**Debye temperature, Poisson's ratio and formation energy of crystals that contain zinc**

Each row is one of 13 crystals that contain zinc, and the columns give its Debye temperature, Poisson's ratio and formation energy as calculated with PET-OMAD-S using UPET.

```
crystal	elastic Debye temperature (K)	Poisson's ratio	formation energy (eV/atom)
ZnCdHgTe3 (Cm)	161	0.339	-0.299
ZnCd2Te3 (I-4m2)	178	0.327	-0.379
Sr3Zn6Sb3As2P (P31m)	224	0.326	-0.546
ZnCdSe2 (R3m)	221	0.333	-0.596
Zn4Te3Se (Amm2)	227	0.302	-0.453
Na2ZnSnSe3S (Cm)	185	0.351	-0.721
SrZnPdSi2 (I-4m2)	375	0.257	-0.598
ZnAlSbTe (R3m)	252	0.269	-0.259
Zn3GaN (Pm-3m)	185	0.444	0.332
ZnCd4HgTe6 (Pm)	159	0.343	-0.335
ZnBeGeSnP4 (I-4)	408	0.254	-0.206
TaZn3 (Cu3Au type)	356	0.256	-0.104
Zn2Cd3HgSe6 (Cm)	190	0.356	-0.522
```

Start with the extremes: the Debye temperature is highest for ZnBeGeSnP4, at 408 K, and lowest for ZnCd4HgTe6, at 159 K. There is a clear tendency in the table. Crystals whose Poisson's ratio is higher usually have a Debye temperature that is lower. An exception is Zn3GaN: its Poisson's ratio is higher than that of ZnCd4HgTe6 (0.444 against 0.343), yet its Debye temperature is higher (185 K against 159 K). Keep in mind that such calculations cannot show whether every one of these crystals can be made, and some are known only on paper.